# Minimum direct gaps in crystals that contain lead

Listed here are 15 crystals that contain lead with their minimum direct gaps, as calculated with HSE06@PBE in GPAW 26.7.0. The structures used here had been relaxed beforehand with LDA, not with the method of the calculations themselves. Of the quantities listed, only the mean atomic mass is not a calculated value, because it is given by the formula.

<table>
<tr><th>crystal</th><th>mean atomic mass (u)</th><th>minimum direct gap (eV)</th></tr>
<tr><td>SnPbO3 (cubic perovskite)</td><td>74.78</td><td>4.14</td></tr>
<tr><td>Cd3PbSe4 (Cm)</td><td>107.54</td><td>2.26</td></tr>
<tr><td>PbClF (P4/nmm)</td><td>87.22</td><td>4.51</td></tr>
<tr><td>BaZr2PbO6 (Pm)</td><td>62.30</td><td>5.07</td></tr>
<tr><td>NbAlPb2O6 (Pmm2)</td><td>63.03</td><td>2.71</td></tr>
<tr><td>ZrHfPb2O6 (P4/mmm)</td><td>78.01</td><td>3.51</td></tr>
<tr><td>PbSe (rock salt)</td><td>143.09</td><td>0.43</td></tr>
<tr><td>Pb2TeSe (R-3m)</td><td>155.24</td><td>0.68</td></tr>
<tr><td>CdPbTe2 (R3m)</td><td>143.70</td><td>1.90</td></tr>
<tr><td>Ba2HfPbO6 (P4/mmm)</td><td>75.63</td><td>2.52</td></tr>
<tr><td>CdPbS2 (P-4m2)</td><td>95.93</td><td>1.90</td></tr>
<tr><td>Sr2HfPbO6 (Amm2)</td><td>65.69</td><td>3.06</td></tr>
<tr><td>PbS (rock salt)</td><td>119.63</td><td>0.50</td></tr>
<tr><td>CsPb2Br5 (I4/mcm)</td><td>118.35</td><td>4.12</td></tr>
<tr><td>Cs2MgPbBr6 (Pmm2)</td><td>97.67</td><td>2.57</td></tr>
</table>

On the whole, the minimum direct gap is smaller where the mean atomic mass is higher. The minimum direct gap of PbClF is larger than that of NbAlPb2O6 (4.51 eV against 2.71 eV), even though PbClF has the higher mean atomic mass (87.22 u against 63.03 u).

Calculations of this kind do not show whether all of these crystals can be made, and some of them exist only on paper.